For 7 crystals that contain potassium, density, mean nearest-neighbour distance and band gap were calculated with SCAN+rVV10, using VASP.

\begin{tabular}{lrrrr}
\hline
crystal & structure & density (g/cm³) & mean nearest-neighbour distance (Å) & band gap (eV) \\
\hline
KNbO3 & R3m & 4.65 & 2.0633 & 2.69 \\
KTaO3 & cubic perovskite & 7.07 & 2.1541 & 2.55 \\
KNbO3 & P4mm & 4.66 & 2.0909 & 1.98 \\
KIn3Sb2Te2 & P-4m2 & 4.71 & 2.8862 & 0.23 \\
KC2 & I4/mmm & 1.60 & 1.8294 & 0.00 \\
KN2 & I4/mmm & 2.10 & 1.6761 & 0.00 \\
KO2 & I4/mmm & 2.49 & 1.7598 & 0.00 \\
\hline
\end{tabular}

KNbO3 (P4mm) and KIn3Sb2Te2 match in density (4.66 g/cm³ against 4.71 g/cm³) but not in band gap (1.98 eV against 0.23 eV). The density and the band gap tend to rise together: a higher density mostly comes with a larger band gap.

Compare KIn3Sb2Te2 and KNbO3 (R3m): the density is higher for KIn3Sb2Te2 (4.71 g/cm³, against 4.65 g/cm³), but the band gap is smaller (0.23 eV, against 2.69 eV). Split by whether they contain oxygen, the crystals give mean band gap values of 1.80 eV (4 crystals) and 0.08 eV (the rest).